The table lists the density, band gap and volume per atom of 16 crystals of space group P4/nmm that contain fluorine, calculated with PBE in the unnamed code. Unlike the other columns, the mean atomic mass comes from the formula alone and was not calculated.

| crystal | density (g/cm³) | band gap (eV) | volume per atom (Å³) | mean atomic mass (u) |
|---|---|---|---|---|
| Ta2F | 10.5 | 0.0 | 20.0 | 127.0 |
| GdIrF | 11.0 | 0.0 | 18.5 | 122.8 |
| BaZnSbF | 5.8 | 0.0 | 24.7 | 85.9 |
| BiOF | 9.0 | 3.1 | 15.0 | 81.3 |
| EuZnAsF | 6.6 | 0.7 | 19.5 | 77.8 |
| BaMgSbF | 4.7 | 1.2 | 26.5 | 75.6 |
| HfF2 | 10.2 | 0.5 | 11.8 | 72.2 |
| BaMgAsF | 4.5 | 1.6 | 23.6 | 63.9 |
| BaZnPF | 5.1 | 0.4 | 20.7 | 63.2 |
| ZrF | 5.9 | 0.0 | 15.6 | 55.1 |
| ZnBrF | 4.9 | 0.0 | 18.4 | 54.8 |
| BaLiMnF | 4.5 | 0.0 | 20.1 | 54.6 |
| BaMgPF | 3.9 | 1.8 | 22.5 | 52.9 |
| BaHF | 4.8 | 3.6 | 18.2 | 52.4 |
| VAsF | 5.8 | 0.0 | 13.9 | 48.3 |
| CaGaF3 | 3.4 | 0.8 | 16.2 | 33.4 |

No crystal in the table has a density above that of GdIrF, which is 11.0 g/cm³, and none has one below that of CaGaF3, which is 3.4 g/cm³. On the whole, the density and the mean atomic mass rise together: where the density is higher, the mean atomic mass is mostly higher too. Compare VAsF with BaMgAsF: the density is higher for VAsF (5.8 g/cm³) than for BaMgAsF (4.5 g/cm³), while the mean atomic mass of VAsF (48.3 u) is lower than that of BaMgAsF (63.9 u). This is an exception to the tendency. For BaMgAsF the lower density follows from the space its atoms occupy. Each atom has 23.6 Å³, while in VAsF each has 13.9 Å³, and this outweighs the heavier atoms of BaMgAsF. The comparison of HfF2 with BaZnSbF shows the same kind of departure. Although HfF2 has a higher density than BaZnSbF (10.2 g/cm³ versus 5.8 g/cm³), its mean atomic mass is lower, 72.2 u as opposed to 85.9 u. With a volume per atom of 24.7 Å³, the atoms of BaZnSbF are spread more widely than those of HfF2 at 11.8 Å³. This is why BaZnSbF is the less dense of the two even though its atoms are heavier.